### Computed band gaps for crystals of three elements

The table collects r2SCAN+rVV10 results from VASP for the band gaps of 15 crystals of three elements. The structures come from a prior relaxation with r2SCAN+D3(BJ). The calculations do not produce the mean atomic mass, which follows from the chemical formula.

| crystal | band gap (eV) | mean atomic mass (u) |
|---|---|---|
| GaB3N4 (C2/m) | 1.895 | 19.8 |
| TiMoS4 (R3m) | 0.000 | 45.3 |
| TiBrO (Pmmn) | 0.000 | 47.9 |
| TaMo3S8 (Imm2) | 0.000 | 60.4 |
| CdSn3O4 (Pmm2) | 0.000 | 66.6 |
| W3MoS8 (Imm2) | 1.037 | 75.3 |
| Sn5Se7S3 (P3m1) | 0.946 | 82.8 |
| NbTeS (P-6m2) | 0.000 | 84.2 |
| VSn2Se6 (R-3) | 0.000 | 84.7 |
| MoTeS (R3m) | 0.570 | 85.2 |
| SrSnBr4 (P4/nmm) | 2.840 | 87.7 |
| W2SeS3 (P-3m1) | 0.666 | 90.5 |
| TaTlSe4 (P-6m2) | 0.000 | 116.9 |
| SnPbI6 (R3) | 0.930 | 135.9 |
| Bi2Te2Se (Cm) | 0.472 | 150.4 |

Sn5Se7S3 and SnPbI6 have nearly the same band gap (0.946 eV and 0.930 eV), but their mean atomic mass differs clearly (82.8 u against 135.9 u). The band gap and the mean atomic mass show no clear relation in this table.